For 8 crystals that contain selenium, we calculated minimum optical phonon frequency and formation energy with SevenNet-l3i5+D3(BJ) as implemented in SevenNet, and the results are collected below.

| crystal | min. optical phonon at Γ (cm⁻¹) | formation energy (eV/atom) |
|---|---|---|
| Na3AsSe3 (R3c) | 52.99 | -0.832 |
| Ga4TeSe3 (P3m1) | 15.44 | -0.479 |
| CdAu2GeSe4 (I-42m) | -37.19 | -0.106 |
| Mg2ZnHgSe4 (Cm) | 27.29 | -0.793 |
| Sn3SeS5 (P3m1) | 22.69 | -0.506 |
| TiSn2Se3S3 (P3m1) | 21.68 | -0.694 |
| In4TeSeS2 (Cm) | 33.05 | -0.487 |
| Ca2Al2Se5 (P-3m1) | 40.98 | -1.331 |

For the formation energy, the extremes are CdAu2GeSe4 (-0.106 eV/atom) and Ca2Al2Se5 (-1.331 eV/atom). The formation energy and the minimum optical phonon frequency tend to move in opposite directions: where the formation energy is higher, the minimum optical phonon frequency is mostly lower. The tendency does not hold for In4TeSeS2 and TiSn2Se3S3. The formation energy is -0.487 eV/atom for In4TeSeS2 and -0.694 eV/atom for TiSn2Se3S3, while the minimum optical phonon frequency is 33.05 cm⁻¹ and 21.68 cm⁻¹ respectively, so the minimum optical phonon frequency of In4TeSeS2 is higher. In the table, a negative frequency marks an imaginary one. An imaginary frequency means the structure is not stable in this form.